# Calculated values of volume per atom and maximum atomic spin moment for crystals of space group I4_1/amd

The table lists 11 crystals of space group I4_1/amd together with their volume per atom and maximum atomic spin moment, calculated with r2SCAN in the unnamed plane-wave code. Mean atomic masses are included for reference. They are fixed by the formula and are not calculated quantities.

| crystal | volume per atom (Å³) | max. spin moment of an atom (μB) | mean atomic mass (u) |
|---|---|---|---|
| Co3Ni2Pt | 11.57 | 2.039 | 82 |
| TiAg | 17.24 | 1.277 | 78 |
| DyAgO2 | 14.36 | 4.870 | 76 |
| NdAgO2 | 15.72 | 2.900 | 71 |
| NaGdO2 | 14.16 | 6.863 | 53 |
| NaNdO2 | 15.08 | 2.919 | 50 |
| Cu4O3 | 11.84 | 0.627 | 43 |
| ZnCr2O4 | 10.27 | 2.406 | 33 |
| Mn3O4 | 11.30 | 3.966 | 33 |
| VO2 | 10.77 | 0.896 | 28 |
| MgCr2O4 | 10.33 | 2.414 | 27 |

Of all crystals listed, NaGdO2 has the largest maximum atomic spin moment (6.863 μB) and Cu4O3 the smallest (0.627 μB). The maximum atomic spin moment gives no reliable indication of the volume per atom in this set.